In the following table, 8 crystals that contain titanium are compared by their density and elastic constant C33, each value calculated with PBEsol in the unnamed plane-wave code.

```
crystal    structure  density (g/cm³)  C33 (GPa)
K2TiSb2S6        P-3            3.371         51
Zr2TiSi2      P4/mbm            5.516        218
Ti2TaSi2      P4/mbm            7.402        244
Ti7NbC4          R3m            5.021        307
TiNb2Mo3      P4/mmm            9.040        323
TiTaGe        I4/mmm           10.007        327
TiTaV2Ge2       P4mm            8.919        366
HfTiC2        P4/nmm            9.327        544
```

On the whole, a higher density goes with a higher elastic constant C33 in this table. Against this trend, Zr2TiSi2 has a higher density than Ti7NbC4 (5.516 g/cm³ and 5.021 g/cm³), but an elastic constant C33 that is lower, 218 GPa as opposed to 307 GPa. Among these crystals, the highest elastic constant C33 belongs to HfTiC2 (544 GPa) and the lowest elastic constant C33 to K2TiSb2S6 (51 GPa).